## A comparison of maximum zone-centre phonon frequency without LO shift and lattice parameter a in crystals of the CsCl type

This section looks at 11 crystals of the CsCl type. For each of them, the maximum zone-centre phonon frequency without LO shift and lattice parameter a were calculated with optB88-vdW, using VASP 6.6.1.

```
crystal  max. phonon at Γ, no LO shift (cm⁻¹)  a (Å)
YAu                                       100   3.59
CoMo                                      133   2.99
YZn                                       139   3.56
YRh                                       141   3.42
CdCu                                      149   3.20
ZrRh                                      154   3.29
WMo                                       172   3.17
TiRh                                      175   3.10
RuSi                                      205   2.95
ZnRh                                      215   3.02
YMg                                       221   3.77
```

- Comparing the maximum zone-centre phonon frequency without LO shift with the lattice parameter a does not show a clear pattern in this table.
- Taking only the 4 crystals that contain yttrium, the mean lattice parameter a comes out as 3.58 Å, compared with 3.10 Å for the remaining ones.
- Of the crystals in the table, YMg has the largest lattice parameter a, at 3.77 Å, and RuSi has the smallest lattice parameter a, at 2.95 Å.